### Computed defect formation energy and maximum shift of a host atom of selected indium interstitials in crystals that contain arsenic

The table below lists the defect formation energy and maximum shift of a host atom of 8 indium interstitials in crystals that contain arsenic, calculated with PET-OMAD-S in UPET 0.3.1.

| crystal | crystal structure | defect | defect formation energy (eV) | max. shift of a host atom (Å) |
|---|---|---|---|---|
| In3Sb2As | P-3m1 | In interstitial, cell of 25 atoms | 0.7 | 0.832 |
| In3As2N | P3m1 | In interstitial, cell of 25 atoms | 1.1 | 1.046 |
| GaIn2Sb2As | P3m1 | In interstitial, cell of 25 atoms | 1.2 | 2.595 |
| In6SbAs2P3 | P-4m2 | In interstitial, cell of 25 atoms | 1.6 | 1.912 |
| AlIn5As2P4 | P3m1 | In interstitial, cell of 37 atoms | 2.0 | 0.264 |
| GaInAsP | R3m | In interstitial, cell of 29 atoms | 2.0 | 2.448 |
| In4As3P | Cmm2 | In interstitial, cell of 33 atoms | 2.2 | 0.295 |
| GaInAs2 | R3m | In interstitial, cell of 29 atoms | 2.4 | 1.610 |

Of the crystals in the table, the In interstitial in GaIn2Sb2As has the largest maximum shift of a host atom (2.595 Å) and the In interstitial in AlIn5As2P4 the smallest maximum shift of a host atom (0.264 Å). Knowing the defect formation energy of a crystal in this table tells us little about its maximum shift of a host atom. For the 3 crystals that contain gallium, the mean maximum shift of a host atom comes to 2.218 Å. For all other crystals it is 0.870 Å.

We treat the defects as neutral and give their energies for exchange of atoms with the pure elements.